# Calculated values: change in volume per atom and density of states near the Fermi level of point defects in crystals that contain ruthenium

For 11 point defects in crystals that contain ruthenium, the table gives the change in volume per atom and density of states near the Fermi level as calculated with r2SCAN in the unnamed code.

| crystal | crystal structure | defect | change in volume (%) | DOS within 0.4 eV of the Fermi level (states/eV per atom) |
|---|---|---|---|---|
| Ru | hcp | Lu-doped, cell of 36 atoms | 1.7 | 0.828 |
| CaRu4Sn6 | I-42m | Ga-doped, cell of 33 atoms | -0.8 | 0.712 |
| AlRu | CsCl type | W-doped, cell of 64 atoms | 0.6 | 0.681 |
| BaRuO3 | P6_3/mmc | N-doped, cell of 30 atoms | 0.5 | 0.610 |
| Al4RhRu3 | Im-3m | Pt-doped, cell of 32 atoms | 0.3 | 0.605 |
| RuO2 | Pa-3 | Sb-doped, cell of 24 atoms | 2.1 | 0.553 |
| Al3Ru2 | I4/mmm | In-doped, cell of 45 atoms | 1.2 | 0.287 |
| Ru2B3 | P6_3/mmc | 16.7% Ga | 10.0 | 0.271 |
| RuB2 | Pmmn | Co-doped, cell of 48 atoms | -0.8 | 0.245 |
| Ba2ZrRuO6 | P4/mmm | Ca-doped, cell of 40 atoms | -0.8 | 0.206 |
| LaRu4P12 | Im-3 | Mn-doped, cell of 34 atoms | 0.1 | 0.138 |

The change in volume per atom and the density of states near the Fermi level show no clear relation in this table.